Crystals that contain gallium compared by effective electron mass and band gap

For 10 crystals that contain gallium, we calculated the effective electron mass and band gap with PBEsol, using FLEUR. The results are collected in the table that follows. The crystal structures used here had been relaxed beforehand with a different method, HSE06.

```
crystal	electron mass (mₑ)	band gap (eV)
GaAgO2 (R-3m)	0.32	0.619
LaYGa2O6 (R32)	0.50	3.852
LaGaO3 (cubic perovskite)	0.59	3.328
LiGaO2 (R-3m)	0.33	2.772
NaGaO2 (R-3m)	0.25	1.246
GaBN2 (P-4m2)	0.46	3.039
Ga2CuPS2 (I-4m2)	0.11	0.364
LuGaO3 (cubic perovskite)	0.47	2.981
YGaO3 (cubic perovskite)	0.48	2.731
ZnAlGaSiAs4 (I-4)	0.07	1.078
```

As a rule of thumb, the effective electron mass follows the band gap here. A crystal whose band gap is larger mostly has an effective electron mass that is larger. One exception is GaBN2. Its band gap of 3.039 eV is larger than the 2.731 eV of YGaO3, but its effective electron mass, at 0.46 mₑ, is smaller than that of YGaO3, at 0.48 mₑ. If we separate the 7 crystals that contain oxygen from the rest, the mean effective electron mass comes to 0.42 mₑ for that group and 0.21 mₑ for the others. Of all the crystals in the table, LaGaO3 has the largest effective electron mass, at 0.59 mₑ, and ZnAlGaSiAs4 has the smallest, at 0.07 mₑ.